## Work function, density of states near the Fermi level and mean nearest-neighbour distance for a set of films that contain copper

Table contents: work function, density of states near the Fermi level and mean nearest-neighbour distance of 10 films that contain copper, from r2SCAN calculations performed with the unnamed code.

```
crystal	crystal structure	film	work function (eV)	DOS within 0.2 eV of the Fermi level (states/eV per atom)	mean nearest-neighbour distance (Å)
Al2Cu(110)	antifluorite	12.3 Å	4.6	0.385	2.4712
Al4Ni5Cu(110)	P4/mmm	4.1 Å	4.8	0.589	2.4148
Cu3SbSe4(100)	I-42m	5.6 Å	5.3	0.460	2.4049
Th2Cu(101)	–	9 Å, Cu at the surface	3.2	1.240	2.8907
Al2NiCu(110)	P4/mmm	8.2 Å	4.7	0.390	2.4595
AlCu(11-20)	WC type	11.0 Å	4.1	0.257	2.4914
Cu4Pt(001)	Immm	6.5 Å	4.5	0.417	2.4965
BaCu(10-10)	P6_3/mmc	11.6 Å	2.6	0.738	2.8301
CuAsS(001)	–	11 Å, As at the surface	5.0	0.420	2.2158
GaCoCuAs(010)	Pmn2_1	17.3 Å	4.5	0.468	2.3474
```

- In most cases the mean nearest-neighbour distance is smaller where the work function is larger.
- Al2NiCu(110) deviates from this trend: its work function (4.7 eV) exceeds that of GaCoCuAs(010) (4.5 eV), yet its mean nearest-neighbour distance (2.4595 Å) is larger than that of GaCoCuAs(010) (2.3474 Å).
- The mean nearest-neighbour distance of Th2Cu(101), 2.8907 Å, is the maximum of the set. The minimum, 2.2158 Å, belongs to CuAsS(001).